**Effective electron mass and volume per atom across a set of crystals of space group P3m1**

Using the unnamed code with PBE, I calculated the effective electron mass and volume per atom of 18 crystals of space group P3m1, as listed below. Unlike the other columns, the mean atomic mass came from the formula alone.

| crystal | mean atomic mass (u) | electron mass (mₑ) | volume per atom (Å³) |
|---|---|---|---|
| MgBe3O4 | 14.4 | 0.66 | 8.3 |
| InBN2 | 38.4 | 0.12 | 10.7 |
| Si4GeC5 | 24.5 | 0.37 | 10.8 |
| Zr2Si3C5 | 32.7 | 0.54 | 12.8 |
| Ba2Ti3PbO9 | 51.3 | 1.95 | 13.2 |
| La2LuScO6 | 59.4 | 1.33 | 14.5 |
| ZrZnSeC | 61.9 | 0.99 | 20.0 |
| CsScWMoO8 | 48.8 | 1.27 | 21.1 |
| Be3Cd3Se5S | 65.9 | 0.15 | 22.6 |
| AlGa3In2P6 | 54.3 | 0.10 | 22.7 |
| Al3Ga4InAs8 | 67.1 | 0.04 | 24.3 |
| Mg3ZnHg2Se6 | 84.4 | 0.07 | 27.6 |
| Mg3Cd3Se5S | 69.8 | 0.14 | 27.7 |
| Mg6TeSe5 | 55.7 | 0.19 | 28.1 |
| MgPbS2 | 73.9 | 0.50 | 28.9 |
| Zn2CdTe3 | 104.3 | 0.07 | 31.7 |
| Mg3ZnHg2Te6 | 108.8 | 0.06 | 34.4 |
| Sr3SiSe | 74.0 | 0.20 | 35.4 |

Sr3SiSe had the largest volume per atom in the table (35.4 Å³), and MgBe3O4 had the smallest volume per atom (8.3 Å³). There was a general tendency for a larger volume per atom to go with a higher mean atomic mass. This did not hold for AlGa3In2P6 compared with ZrZnSeC. With a larger volume per atom of 22.7 Å³ against 20.0 Å³, AlGa3In2P6 still had a lower mean atomic mass, 54.3 u against 61.9 u. The 3 crystals that contain tellurium had a mean volume per atom of 31.4 Å³, against 20.0 Å³ for the rest.